A computational survey of electron affinity and minimum direct gap in films that contain aluminium

We report the electron affinity and minimum direct gap of 10 films that contain aluminium, calculated at the PBE+D3(BJ) level with VASP. The crystal structures had previously been relaxed with PBE.

<table>
<tr><th>crystal</th><th>crystal structure</th><th>film</th><th>electron affinity (eV)</th><th>minimum direct gap (eV)</th></tr>
<tr><td>AlGa2Sb2As(010)</td><td>Imm2</td><td>8.6 Å</td><td>3.9</td><td>0.78</td></tr>
<tr><td>GaAlAs2(11-20)</td><td>R3m</td><td>10.2 Å</td><td>4.3</td><td>1.03</td></tr>
<tr><td>Al2Ga2InAs5(010)</td><td>Cm</td><td>8.2 Å</td><td>4.0</td><td>1.14</td></tr>
<tr><td>Al2GaAs3(100)</td><td>Imm2</td><td>10.2 Å</td><td>4.4</td><td>1.25</td></tr>
<tr><td>AlCuTe2(110)</td><td>I-42d</td><td>8.6 Å</td><td>4.0</td><td>1.28</td></tr>
<tr><td>AlIn2SbAs2(11-20)</td><td>P3m1</td><td>4.4 Å</td><td>3.7</td><td>1.59</td></tr>
<tr><td>AlAgSeS(010)</td><td>Cc</td><td>8.3 Å</td><td>4.0</td><td>1.90</td></tr>
<tr><td>GaAlN2(010)</td><td>Cm</td><td>7.9 Å</td><td>3.6</td><td>2.07</td></tr>
<tr><td>Al4InAs2P3(010)</td><td>Cm</td><td>4.0 Å</td><td>3.7</td><td>2.15</td></tr>
<tr><td>Al2O3(0001)</td><td>R-3c</td><td>8.8 Å</td><td>1.9</td><td>4.68</td></tr>
</table>

In broad terms, the minimum direct gap tends to be smaller where the electron affinity is larger. Al2GaAs3(100) and AlGa2Sb2As(010) run counter to this tendency. The electron affinity of Al2GaAs3(100) (4.4 eV) exceeds that of AlGa2Sb2As(010) (3.9 eV), whereas the minimum direct gap of Al2GaAs3(100) (1.25 eV) is larger than that of AlGa2Sb2As(010) (0.78 eV). The electron affinity is largest for Al2GaAs3(100), at 4.4 eV, and smallest for Al2O3(0001), at 1.9 eV.